The minimum direct gap and effective electron mass given here for 10 crystals of three elements were obtained by calculation, with PBEsol as the method and SIESTA as the code. Unlike the other columns, the mean atomic mass comes from the formula of each crystal rather than from the calculations.

| crystal | structure | mean atomic mass (u) | minimum direct gap (eV) | electron mass (mₑ) |
|---|---|---|---|---|
| Mg4Ta2O9 | P-3 | 40.2 | 0.75 | 2.41 |
| SrAu2S4 | I4_1/a | 87.1 | 0.79 | 0.90 |
| TiCdP2 | R3m | 55.6 | 0.92 | 1.15 |
| Zr3GeO8 | Pmmm | 39.5 | 1.10 | 0.33 |
| Sc3InN4 | C2/m | 38.2 | 1.40 | 0.48 |
| KPbBr3 | cubic perovskite | 97.2 | 1.46 | 0.19 |
| Na2PdF6 | Fm-3m | 29.6 | 1.91 | 1.41 |
| TiZnN2 | I-42d | 35.3 | 2.56 | 0.71 |
| ScBN2 | R3m | 20.9 | 2.58 | 1.22 |
| LiNbO3 | Pna2_1 | 29.6 | 3.04 | 0.77 |

In general, a higher mean atomic mass goes along with a smaller minimum direct gap in these crystals, with some exceptions. One exception is KPbBr3 compared with Mg4Ta2O9. Although the mean atomic mass of KPbBr3 is higher, at 97.2 u against 40.2 u, its minimum direct gap of 1.46 eV is larger than the 0.75 eV of Mg4Ta2O9. For the 3 entries that contain nitrogen, the minimum direct gap averages 2.18 eV, compared with 1.42 eV for all other entries.